### Computed transverse speed of sound, elastic constant C44 and estimated Vickers hardness for a set of crystals that contain indium

Calculated values (optB88-vdW, SIESTA 5.4.2) of the transverse speed of sound, elastic constant C44 and estimated Vickers hardness for 7 crystals that contain indium follow.

```
crystal,structure,transverse speed of sound (km/s),C44 (GPa),estimated Vickers hardness (GPa)
InP,zinc blende,2.6,40.2,4.6
GaInAs2,P-4m2,2.4,36.4,4.3
InBSbP,R3m,2.9,33.9,6.4
InAs,zinc blende,2.1,31.4,3.6
GaInSb2,P-4m2,2.0,26.8,3.2
In4Sb3P,P-43m,2.0,25.3,3.0
GaInSbP,R3m,2.4,24.7,4.3
```

For the 4 crystals that contain phosphorus, the mean transverse speed of sound is 2.5 km/s, against 2.2 km/s for the others. On the whole, sorting by estimated Vickers hardness also sorts by transverse speed of sound, with some departures.